# The density, formation energy and mean nearest-neighbour distance of crystals that contain nitrogen

For this report I calculated the density, formation energy and mean nearest-neighbour distance of 9 crystals that contain nitrogen, using PBE in SIESTA, and the results are gathered in the table below. Unlike the other columns, the mean atomic mass comes straight from the formula rather than from the calculations.

```
crystal	density (g/cm³)	formation energy (eV/atom)	mean nearest-neighbour distance (Å)	mean atomic mass (u)
ScZrHf2N (Cmcm)	8.934	-0.7975	2.40	101.43
Ta5WN6 (C2/m)	14.997	-1.0207	2.23	97.72
ZrHf2Nb2N5 (R-3m)	10.162	-1.6536	2.25	70.41
HfCrN2 (Pmm2)	10.598	-1.0808	2.14	64.62
Al3Ga4As4N3 (R3m)	4.548	-0.3076	2.15	50.11
Ga4AsN3 (P3m1)	5.644	-0.2719	2.04	49.48
MgCdNF (P3m1)	4.350	-1.0517	2.09	42.43
LiScBr2N2 (P2_1/c)	2.774	-1.1067	2.04	39.95
Al3Ga2InP2N4 (Cm)	4.180	-0.5444	2.05	37.77
```

On the whole, crystals with a larger mean nearest-neighbour distance also have a higher mean atomic mass, although the pattern is not perfect. Al3Ga2InP2N4 and Ga4AsN3 are a case where the tendency fails, since Al3Ga2InP2N4 has the larger mean nearest-neighbour distance (2.05 Å compared with 2.04 Å) but a mean atomic mass that is lower (37.77 u compared with 49.48 u).